Crystals that contain oxygen: calculated minimum direct gaps

Listed below are the calculated minimum direct gaps of 12 crystals that contain oxygen. The calculations were done with r2SCAN in Quantum ESPRESSO 7.5. All structures were taken from an earlier relaxation with PBE. No calculation is needed for the mean atomic mass, which follows from the formula.

| crystal | mean atomic mass (u) | minimum direct gap (eV) |
|---|---|---|
| ZnO (rock salt) | 41 | 2.496 |
| KNbO3 (P4mm) | 36 | 2.890 |
| BaZrO3 (cubic perovskite) | 55 | 3.962 |
| HfTi3O8 (Cm) | 38 | 3.044 |
| ZrHfO4 (Pmmn) | 56 | 4.665 |
| LiCoO2 (R-3m) | 24 | 1.496 |
| SrLi2MgP2O8 (P-3) | 23 | 6.356 |
| KNaNb2O6 (R3m) | 34 | 2.822 |
| ZrHfO4 (P2_1/m) | 56 | 4.768 |
| BaMgC2O6 (R-3c) | 28 | 5.131 |
| CaCO3 (Ama2) | 20 | 5.577 |
| Li3CuO3 (P4_2/mnm) | 19 | 1.387 |

Knowing the mean atomic mass of a crystal in this set tells one little about its minimum direct gap. Among the crystals in the table, SrLi2MgP2O8 has the largest minimum direct gap (6.356 eV) and Li3CuO3 has the smallest minimum direct gap (1.387 eV).